Results for crystals that contain gallium: volume per atom and density

The table lists volume per atom and density for 15 crystals that contain gallium, calculated with MACE-MPA-0+D3(BJ) in MACE 0.3.16. Mean atomic masses are listed for reference. They follow from the formula alone.

<table>
<tr><th>crystal</th><th>structure</th><th>volume per atom (Å³)</th><th>density (g/cm³)</th><th>mean atomic mass (u)</th></tr>
<tr><td>GaIn3N4</td><td>P-43m</td><td>14.6</td><td>6.7</td><td>58.8</td></tr>
<tr><td>AlGaIn3N5</td><td>R3m</td><td>13.7</td><td>6.2</td><td>51.1</td></tr>
<tr><td>Zn2AlGaIn2O8</td><td>R3m</td><td>11.7</td><td>5.9</td><td>41.8</td></tr>
<tr><td>SrYGaO4</td><td>I4mm</td><td>12.7</td><td>5.8</td><td>44.3</td></tr>
<tr><td>GaIn4Sb5</td><td>Imm2</td><td>33.4</td><td>5.6</td><td>113.8</td></tr>
<tr><td>AlGa5N6</td><td>R3</td><td>11.3</td><td>5.6</td><td>38.3</td></tr>
<tr><td>GaIn7Te4Se4</td><td>Pm</td><td>32.0</td><td>5.5</td><td>106.2</td></tr>
<tr><td>YAl2Ga4InN8</td><td>Cm</td><td>12.3</td><td>5.5</td><td>40.5</td></tr>
<tr><td>AlGa5SbAs5</td><td>P2</td><td>23.7</td><td>5.1</td><td>72.7</td></tr>
<tr><td>GaSe</td><td>P6_3/mmc</td><td>24.8</td><td>5.0</td><td>74.3</td></tr>
<tr><td>Ga6SbAs2P3</td><td>Cm</td><td>22.4</td><td>4.8</td><td>65.2</td></tr>
<tr><td>GaAlAs2</td><td>P3m1</td><td>22.9</td><td>4.5</td><td>61.6</td></tr>
<tr><td>Ga6AsP5</td><td>Cm</td><td>20.6</td><td>4.3</td><td>54.0</td></tr>
<tr><td>Al3Ga2InAs2P4</td><td>P1</td><td>21.9</td><td>3.9</td><td>50.7</td></tr>
<tr><td>AlGaP2O8</td><td>C2</td><td>14.3</td><td>2.8</td><td>23.9</td></tr>
</table>

The mean atomic mass and the volume per atom tend to rise together: a higher mean atomic mass usually comes with a larger volume per atom. An exception appears with Zn2AlGaIn2O8 (mean atomic mass 41.8 u, volume per atom 11.7 Å³) and AlGaP2O8 (mean atomic mass 23.9 u, volume per atom 14.3 Å³): the crystal with the higher mean atomic mass, Zn2AlGaIn2O8, has the smaller volume per atom. The largest volume per atom in the table belongs to GaIn4Sb5, at 33.4 Å³. At the other end is AlGa5N6, with 11.3 Å³. The 4 crystals that contain nitrogen have a mean volume per atom of 13.0 Å³. The others average 21.9 Å³.